## Table of heat capacity at 300 K and entropy at 298 K for crystals that contain copper

The table lists 18 crystals that contain copper. For each, it gives the heat capacity at 300 K and entropy at 298 K. The values were calculated with PET-OMAD-S in UPET.

| crystal | structure | isobaric heat capacity at 300 K (J/(K·mol of atoms)) | entropy at 298 K (J/(K·mol of atoms)) |
|---|---|---|---|
| CuBS2 | I-42d | 19.61 | 20 |
| BeCu | CsCl type | 21.14 | 23 |
| CuBTe2 | I-42d | 21.92 | 31 |
| Al2CuAgS4 | I-4 | 21.95 | 29 |
| ZnBe2Cu3 | P-3m1 | 22.60 | 28 |
| Ba2CuIO2 | R-3m | 22.89 | 38 |
| CaCu2Si2 | Fmmm | 22.95 | 27 |
| Li2CuSn | F-43m | 23.01 | 30 |
| Ti4Al3Cu | I4/mmm | 23.08 | 27 |
| AlCoCu2 | P4/mmm | 23.15 | 27 |
| AlNiCu | P3m1 | 23.25 | 29 |
| LiCu2Ge | Heusler | 23.77 | 33 |
| ScAlCu2 | Heusler | 23.82 | 32 |
| Mg2Cu2SnSb | P-4m2 | 24.31 | 34 |
| NiCuSn | I4/mmm | 24.35 | 35 |
| Sc4Cu3Ag | Im-3m | 24.41 | 38 |
| HfZnCu2 | Heusler | 24.56 | 38 |
| CuAu | P4/mmm | 25.16 | 41 |

A higher entropy at 298 K generally went with a higher heat capacity at 300 K. This was a tendency, not a strict rule. An exception appeared with CuBTe2. Its entropy at 298 K of 31 J/(K·mol of atoms) exceeded the 27 J/(K·mol of atoms) of Ti4Al3Cu. Its heat capacity at 300 K of 21.92 J/(K·mol of atoms) was nonetheless lower than that of Ti4Al3Cu, which was 23.08 J/(K·mol of atoms).

Ba2CuIO2 and AlNiCu also broke the trend. The entropy at 298 K of Ba2CuIO2 was 38 J/(K·mol of atoms), and that of AlNiCu was 29 J/(K·mol of atoms). So Ba2CuIO2 had the higher entropy at 298 K. Even so, its heat capacity at 300 K of 22.89 J/(K·mol of atoms) was lower than the 23.25 J/(K·mol of atoms) of AlNiCu. The highest heat capacity at 300 K belonged to CuAu. It came to 25.16 J/(K·mol of atoms). The lowest belonged to CuBS2, at 19.61 J/(K·mol of atoms). These calculations did not show whether every crystal here can be made. Some exist only on paper.